## Point defects in crystals that contain chromium compared by outward shift of the neighbours and defect formation energy

The 9 point defects in crystals that contain chromium in this table are compared by outward shift of the neighbours and defect formation energy. The calculations used SevenNet-0 and were run in SevenNet.

| crystal | crystal structure | defect | mean outward shift of neighbours (Å) | defect formation energy (eV) |
|---|---|---|---|---|
| TiCrCo4 | F-43m | Co-on-Ti antisite, cell of 24 atoms | −0.032 | 2.1 |
| ZrHfCrN3 | P3m1 | N vacancy (next to 3 Cr and 3 Hf), cell of 35 atoms | −0.077 | 2.1 |
| KCrS2 | R-3m | S vacancy, cell of 27 atoms | 0.238 | 2.0 |
| CrCuS2 | R3m | S-on-Cu antisite, cell of 28 atoms | 0.153 | 1.7 |
| NaCrSeS | R3m | Na vacancy, cell of 27 atoms | 0.005 | 1.7 |
| MnCr2S4 | spinel | Mn vacancy, cell of 27 atoms | 0.014 | 1.2 |
| NbCr2MoN2 | P4mm | Nb-on-Cr antisite (site 2 of 2), cell of 24 atoms | −0.001 | 0.9 |
| CrSi2 | P6_222 | Si vacancy, cell of 26 atoms | −0.038 | 0.8 |
| CrSi | P2_13 | Si-on-Cr antisite, cell of 32 atoms | 0.034 | −0.2 |

Sorted by defect formation energy, the crystals show no systematic order in outward shift of the neighbours.

Energies of the defects refer to the neutral state and to exchange of atoms with the pure elements.